# Crystals of two elements: minimum direct gap, minimum optical phonon frequency and maximum zone-centre phonon frequency without LO shift

The minimum direct gap, minimum optical phonon frequency and maximum zone-centre phonon frequency without LO shift given here for 9 crystals of two elements are computed values. They come from optB86b-vdW calculations carried out with VASP.

```
crystal           minimum direct gap (eV)  min. optical phonon at Γ (cm⁻¹)  max. phonon at Γ, no LO shift (cm⁻¹)
PbO (P4/nmm)                          2.1                               82                                   398
WSe2 (P6_3/mmc)                       1.5                               22                                   301
WS2 (P6_3/mmc)                        1.8                               26                                   433
GeS (R3m)                             0.4                              111                                   188
CdS (wurtzite)                        1.1                               41                                   290
TiO2 (rutile)                         1.8                               72                                   793
Mg3Sb2 (P-3m1)                        1.1                               73                                   246
BN (R3m)                              4.7                              737                                  1341
Na3As (P6_3/mmc)                      0.2                               58                                   215
```

Of all crystals listed, BN has the largest minimum direct gap (4.7 eV). Na3As has the smallest minimum direct gap (0.2 eV). Sorting by minimum direct gap roughly sorts the crystals by maximum zone-centre phonon frequency without LO shift as well. Where the minimum direct gap is larger, the maximum zone-centre phonon frequency without LO shift is usually higher. The trend does not hold for PbO and TiO2. PbO has a larger minimum direct gap than TiO2 (2.1 eV and 1.8 eV). Its maximum zone-centre phonon frequency without LO shift of 398 cm⁻¹ is still lower than the 793 cm⁻¹ of TiO2.